Calculated band gap and electron affinity of single layers

This table holds the band gap and electron affinity that I calculated for 19 single layers. The calculations were done with r2SCAN+D4 in VASP. For the structures, I used those obtained earlier by relaxation with r2SCAN+D3(BJ).

```
crystal    band gap (eV)  electron affinity (eV)
In2S3               1.46                   5.753
AgNO2               1.37                   5.113
Sb2Se3              0.78                   4.789
Bi2TeSe2            1.48                   4.687
Sb4Te3Se3           0.78                   4.459
BiSb5Te9            0.93                   4.205
HgI2                2.24                   4.185
InTeI               2.36                   4.045
In2Te5              1.36                   3.853
As                  1.05                   3.848
SbBr3               3.35                   3.792
CdI2                2.90                   3.736
CdCl2               4.70                   3.662
Cd3Br4Cl2           4.12                   3.625
GaSe                2.57                   3.492
InSbS               2.16                   3.389
AlClO               6.96                   1.260
MgCdH4O4            3.21                   1.193
LiHO                4.72                   0.707
```

CdCl2 and LiHO have nearly the same band gap (4.70 eV and 4.72 eV), but clearly different electron affinities: 3.662 eV and 0.707 eV. In most cases a larger band gap goes along with a smaller electron affinity. This does not hold for SbBr3 and InSbS. Although SbBr3 has the larger band gap (3.35 eV against 2.16 eV), its electron affinity of 3.792 eV is larger than that of InSbS, 3.389 eV. Among the entries, 3 crystals contain chlorine. Their mean band gap comes to 5.26 eV, while the remaining crystals give 2.04 eV.